The table below lists the formation energy and mean nearest-neighbour distance of 14 crystals that contain gallium, calculated with WC in SIESTA. The mean atomic mass is obtained from the composition and does not depend on the calculations.

| crystal | structure | formation energy (eV/atom) | mean nearest-neighbour distance (Å) | mean atomic mass (u) |
|---|---|---|---|---|
| GaIn3O6 | R3 | -1.67 | 2.0624 | 51.02 |
| Sc4AlGa2InN8 | Cm | -1.40 | 2.1600 | 35.82 |
| GaCuO2 | R-3m | -1.38 | 1.8842 | 41.32 |
| ScAlGaInSe6 | R3 | -0.87 | 2.5888 | 73.03 |
| MgGa2Te2Se2 | C2 | -0.61 | 2.5364 | 82.41 |
| MgGa2As2 | R-3m | -0.34 | 2.5609 | 62.72 |
| AlGa7Sb3As5 | Cm | -0.24 | 2.5057 | 78.43 |
| GaIn3N4 | R3m | -0.22 | 2.0891 | 58.78 |
| Ga2SbP | P3m1 | -0.16 | 2.4525 | 73.05 |
| Ga2InSbAs2 | P3m1 | -0.15 | 2.5616 | 87.64 |
| GaInSb2 | P-4m2 | -0.09 | 2.7228 | 107.02 |
| Ga3In2Sb4P | R3m | -0.07 | 2.6222 | 95.68 |
| GaInSb2 | P3m1 | -0.07 | 2.7148 | 107.02 |
| GaSb2AsP2 | Imm2 | 0.23 | 2.5538 | 75.02 |

A higher mean atomic mass mostly goes together with a higher formation energy in this table. The tendency does not hold for MgGa2Te2Se2 and GaIn3N4: with 82.41 u the mean atomic mass of MgGa2Te2Se2 is higher than the 58.78 u of GaIn3N4, while the formation energy of MgGa2Te2Se2, -0.61 eV/atom, is lower than that of GaIn3N4, -0.22 eV/atom.

The comparison of Ga2InSbAs2 with GaSb2AsP2 gives a further counterexample. Here Ga2InSbAs2 has the higher mean atomic mass (87.64 u versus 75.02 u), and its formation energy, at -0.15 eV/atom, is nevertheless lower than the value of 0.23 eV/atom for GaSb2AsP2. Averaged over the 7 crystals that contain antimony, the formation energy is -0.08 eV/atom. For the others, the average is -0.93 eV/atom. The highest formation energy in the table belongs to GaSb2AsP2 (0.23 eV/atom), the lowest to GaIn3O6 (-1.67 eV/atom).